Computed minimum optical phonon frequency, maximum zone-centre phonon frequency without LO shift and volume per atom of crystals of four elements

The table below lists 9 crystals of four elements with their minimum optical phonon frequency, maximum zone-centre phonon frequency without LO shift and volume per atom. All of these values come from vdW-DF-cx calculations run in SIESTA.

| crystal | structure | min. optical phonon at Γ (cm⁻¹) | max. phonon at Γ, no LO shift (cm⁻¹) | volume per atom (Å³) |
|---|---|---|---|---|
| AlInSbAs | Pmm2 | 53.0 | 327 | 29.1 |
| GaIn3Sb2As2 | R3m | 28.8 | 217 | 30.8 |
| Cu4BN2Cl | P4/mmm | 22.3 | 1341 | 12.0 |
| MgZnTeSe | R3m | 29.6 | 279 | 27.6 |
| GaInSbAs | R3m | 40.0 | 239 | 29.3 |
| ScInGeS | P3m1 | 80.0 | 277 | 24.8 |
| MgCd2SeS2 | P3m1 | 38.5 | 353 | 25.9 |
| MgZn2CdO4 | Amm2 | 37.1 | 580 | 13.7 |
| ZrNbCN | P4/mmm | 204.6 | 599 | 11.6 |

Roughly speaking, the crystals with the larger volume per atom are the ones with the lower maximum zone-centre phonon frequency without LO shift, though there are exceptions. Not every pair fits. For AlInSbAs the volume per atom is 29.1 Å³ and for ScInGeS it is 24.8 Å³, so AlInSbAs is ahead there. Its maximum zone-centre phonon frequency without LO shift, however, is higher: 327 cm⁻¹ for AlInSbAs, 277 cm⁻¹ for ScInGeS. If you scan the volume per atom column, the top value belongs to GaIn3Sb2As2 with 30.8 Å³ and the bottom value to ZrNbCN with 11.6 Å³. The 3 crystals that contain arsenic have a mean volume per atom of 29.7 Å³. For the rest, the mean is 19.3 Å³.